Table of lattice parameter a and band gap for crystals of space group Fm-3m that contain oxygen

Below are the lattice parameter a and band gap of 13 crystals of space group Fm-3m that contain oxygen. These were computed, not measured. We used LDA as run in SIESTA.

```
crystal	a (Å)	band gap (eV)
SrGe2PbO6	7.611	0.0
Ba2LiReO6	7.968	1.9
Ba2TaRuO6	7.994	0.0
SrNb2PbO6	8.003	0.0
Ba2TiSnO6	8.052	2.9
Ba2NaBrO6	8.072	0.5
Sr2NbInO6	8.101	3.7
Ba2ScTaO6	8.127	3.0
Ba2ZrMoO6	8.133	0.0
CaMoPb2O6	8.180	1.6
Rb2NbBiO6	8.204	0.0
Ba2ZrHfO6	8.278	3.3
TaPb2BiO6	8.455	0.5
```

No clear pattern connected lattice parameter a with band gap among these crystals.